Computed density of states near the Fermi level, Fermi velocity and elastic constant C12 for crystals of the Cu3Au type

For 10 crystals of the Cu3Au type, the density of states near the Fermi level, Fermi velocity and elastic constant C12 come from calculations with PBEsol in CP2K 2026.2. The table collects them.

| crystal | DOS within 0.2 eV of the Fermi level (states/eV per atom) | mean Fermi velocity (×10⁵ m/s) | C12 (GPa) |
|---|---|---|---|
| InCd3 | 0.3 | 14.435 | 40 |
| TaCd3 | 0.4 | 5.458 | 92 |
| TiAl3 | 0.6 | 5.289 | 68 |
| NbCd3 | 0.4 | 4.848 | 85 |
| AlPd3 | 0.8 | 3.531 | 167 |
| Cd3Mo | 0.5 | 2.729 | 98 |
| TiPt3 | 0.4 | 2.653 | 213 |
| TaPt3 | 1.2 | 2.610 | 238 |
| NbPt3 | 1.3 | 2.559 | 230 |
| TiNi3 | 0.4 | 2.041 | 165 |

In general, a higher elastic constant C12 goes with a lower Fermi velocity. TiPt3 and TiNi3 go against this. TiPt3 has a higher elastic constant C12 (213 GPa against 165 GPa), yet its Fermi velocity is higher (2.653 ×10⁵ m/s against 2.041 ×10⁵ m/s). Of all crystals in the table, TaPt3 has the highest elastic constant C12 and InCd3 the lowest.